GPAW 26.7.0 calculations with LDA gave the Fermi velocity, formation energy, lattice parameter c and mean nearest-neighbour distance of the 9 crystals of space group P-4m2 tabulated below.

```
crystal	mean Fermi velocity (×10⁵ m/s)	formation energy (eV/atom)	c (Å)	mean nearest-neighbour distance (Å)
HfSiGe2	3.1	0.4129	6.2312	2.4474
WSiC2	4.2	0.4519	4.7266	1.9270
Tl2BiSb	5.9	0.1808	6.6441	2.8642
GaSbP2	5.6	0.1721	6.3910	2.4375
TaSiGe2	3.5	0.7130	6.0488	2.4252
WSiGe2	3.2	0.9437	6.0020	2.4034
GaInBi2	6.7	0.0297	6.4542	2.7587
CdPbBi2	6.2	0.0778	4.8403	3.1647
SiPb3	6.6	0.3841	6.6165	2.7505
```

Of these crystals, GaInBi2 has the highest Fermi velocity, at 6.7 ×10⁵ m/s, and HfSiGe2 the lowest Fermi velocity, at 3.1 ×10⁵ m/s. Where the Fermi velocity is higher, the formation energy is mostly lower. TaSiGe2 is an exception: its Fermi velocity is higher than that of HfSiGe2 (3.5 ×10⁵ m/s against 3.1 ×10⁵ m/s), yet its formation energy is higher (0.7130 eV/atom against 0.4129 eV/atom). Mean Fermi velocity: 3.3 ×10⁵ m/s for the 3 crystals that contain germanium, 5.9 ×10⁵ m/s for the rest.